Transverse speed of sound, shear modulus, bulk modulus and minimum optical phonon frequency across crystals that contain aluminium

This table gives calculated transverse speed of sound, shear modulus, bulk modulus and minimum optical phonon frequency for 10 crystals that contain aluminium. The calculations used PET-OMat-S and were run in UPET.

<table>
<tr><th>crystal</th><th>structure</th><th>transverse speed of sound (km/s)</th><th>shear modulus (GPa)</th><th>bulk modulus (GPa)</th><th>min. optical phonon at Γ (cm⁻¹)</th></tr>
<tr><td>AlIn6As2N5</td><td>R3m</td><td>2.123</td><td>27.21</td><td>87.86</td><td>22.9</td></tr>
<tr><td>Al3Bi2As</td><td>P3m1</td><td>2.220</td><td>26.09</td><td>44.84</td><td>33.5</td></tr>
<tr><td>AlCo2Ag3</td><td>P2/m</td><td>1.939</td><td>32.81</td><td>107.28</td><td>46.3</td></tr>
<tr><td>Al3GaIn2P6</td><td>Cm</td><td>3.388</td><td>40.56</td><td>72.25</td><td>53.0</td></tr>
<tr><td>Ta3AlCo8</td><td>C2/m</td><td>2.992</td><td>104.70</td><td>218.27</td><td>76.0</td></tr>
<tr><td>Cr3Al2WC2</td><td>P3m1</td><td>3.875</td><td>110.39</td><td>176.26</td><td>76.0</td></tr>
<tr><td>Al2TeS</td><td>R-3m</td><td>2.437</td><td>24.76</td><td>53.51</td><td>89.1</td></tr>
<tr><td>Al5Ni2CuRu2</td><td>P2/m</td><td>3.597</td><td>86.28</td><td>163.18</td><td>109.0</td></tr>
<tr><td>Al5Fe3</td><td>P4/mmm</td><td>4.562</td><td>104.32</td><td>149.29</td><td>131.9</td></tr>
<tr><td>AlB3AsN3</td><td>Cm</td><td>4.683</td><td>75.38</td><td>144.20</td><td>145.3</td></tr>
</table>

The transverse speed of sound mostly goes up with the minimum optical phonon frequency. Al2TeS and Al3GaIn2P6 go against this. Al2TeS has the higher minimum optical phonon frequency (89.1 cm⁻¹ against 53.0 cm⁻¹), yet its transverse speed of sound is lower (2.437 km/s against 3.388 km/s). AlB3AsN3 has the highest minimum optical phonon frequency in the table, at 145.3 cm⁻¹. AlIn6As2N5 has the lowest minimum optical phonon frequency, at 22.9 cm⁻¹. These calculations do not show whether all of these crystals can be made. Some of them exist only on paper.